Results for crystals of space group Imma that contain sulfur: transverse speed of sound, formation energy, bulk modulus and density

This table holds the calculated transverse speed of sound, formation energy, bulk modulus and density of 7 crystals of space group Imma that contain sulfur. The calculations were done in UPET at the PET-OMat-S level.

\begin{tabular}{lrrrr}
\hline
crystal & transverse speed of sound (km/s) & formation energy (eV/atom) & bulk modulus (GPa) & density (g/cm³) \\
\hline
CaTi2S4 & 3.24 & -1.4048 & 72 & 2.92 \\
TiSnS4 & 2.64 & -0.7714 & 40 & 3.65 \\
GeSeS & 2.24 & -0.1453 & 44 & 4.67 \\
CrAlCdS4 & 2.84 & -0.8390 & 80 & 3.85 \\
PdWS4 & 1.66 & -0.2921 & 40 & 5.67 \\
PdReS4 & 1.91 & -0.2010 & 38 & 5.84 \\
WSnS4 & 2.15 & -0.4258 & 32 & 5.03 \\
\hline
\end{tabular}

PdReS4 has the highest density of all entries (5.84 g/cm³), while CaTi2S4 has the lowest (2.92 g/cm³). Crystals with a higher transverse speed of sound mostly have a lower density. An exception: CrAlCdS4 has a transverse speed of sound of 2.84 km/s and TiSnS4 one of 2.64 km/s, so the transverse speed of sound of CrAlCdS4 is higher. Even so, the density of CrAlCdS4 (3.85 g/cm³) is higher than that of TiSnS4 (3.65 g/cm³).